Computed gap between filled and empty levels and maximum atomic spin moment for point defects in crystals that contain nitrogen

For 10 point defects in crystals that contain nitrogen, the table reports the gap between filled and empty levels and maximum atomic spin moment as calculated with mBJ in VASP. The geometries rest on a prior relaxation with PBE, a different method from the one used for the values.

\begin{tabular}{lrrrr}
\hline
crystal & crystal structure & defect & gap between filled and empty levels (eV) & max. spin moment of an atom (μB) \\
\hline
Al2PN & P3m1 & Al vacancy (4-fold site), cell of 35 atoms & 0.00 & 0.122 \\
AlN & wurtzite & Si-doped, cell of 36 atoms & 0.00 & 0.248 \\
ScAlN2 & R-3m & Al vacancy, cell of 27 atoms & 0.00 & 0.366 \\
Si2PbN4 & I-42d & Ga-doped, cell of 28 atoms & 0.00 & 0.078 \\
InAlN2 & I-42d & Al vacancy, cell of 31 atoms & 0.27 & 0.536 \\
Al3As2N & I-4m2 & Si-doped, cell of 30 atoms & 0.28 & 0.162 \\
Al4P3N & P-43m & Ge-doped, cell of 32 atoms & 0.40 & 0.301 \\
Si2GeN4 & Pm & Sb-doped, cell of 28 atoms & 0.58 & 0.207 \\
Si3Ge3N8 & R3 & N vacancy (next to 1 Ge and 2 Si), cell of 27 atoms & 1.53 & 0.232 \\
Na3BN2 & P2\_1/c & B interstitial, cell of 25 atoms & 2.03 & 0.182 \\
\hline
\end{tabular}

The gap between filled and empty levels and the maximum atomic spin moment show no clear relation in this table. The mean gap between filled and empty levels is 0.16 eV for the 6 crystals that contain aluminium and 1.03 eV for all other entries.